# Notes on change in volume per atom and gap between filled and empty levels in point defects in crystals that contain oxygen

Below are 9 point defects in crystals that contain oxygen with their change in volume per atom and gap between filled and empty levels. All values were calculated in the unnamed plane-wave code at the r2SCAN level.

| crystal | crystal structure | defect | change in volume (%) | gap between filled and empty levels (eV) |
|---|---|---|---|---|
| BaTiO3 | R3m | 25% Si | 4.081 | 3.299 |
| Bi2S3O12 | C2/c | P-doped, cell of 34 atoms | 2.919 | 1.979 |
| Na3VO4 | I-42m | Mo-doped, cell of 32 atoms | 1.288 | 0.719 |
| YGaO3 | P6_3cm | Cd-doped, cell of 30 atoms | 2.599 | 0.360 |
| Cu2O | Pn-3m | Mo-doped, cell of 48 atoms | 1.326 | 0.273 |
| MgBi2O6 | P4_2/mnm | 12.5% As | -3.258 | 0.053 |
| TiO2 | I4_1/amd | 5% H | 0.077 | 0.000 |
| BaNiO2 | Cmcm | 6.25% Al | 0.131 | 0.000 |
| Ba3SnO | Pm-3m | N-doped, cell of 40 atoms | 0.683 | 0.000 |

- In crystals whose change in volume per atom is larger, the gap between filled and empty levels is mostly larger.
- Against the trend, BaNiO2 with 6.25% Al has a gap between filled and empty levels of 0.000 eV, smaller than the 0.053 eV of MgBi2O6 with 12.5% As, even though its change in volume per atom of 0.131 % is larger than the -3.258 % of MgBi2O6 with 12.5% As.
- BaTiO3 with 25% Si has the largest change in volume per atom, at 4.081 %. MgBi2O6 with 12.5% As has the smallest, at -3.258 %.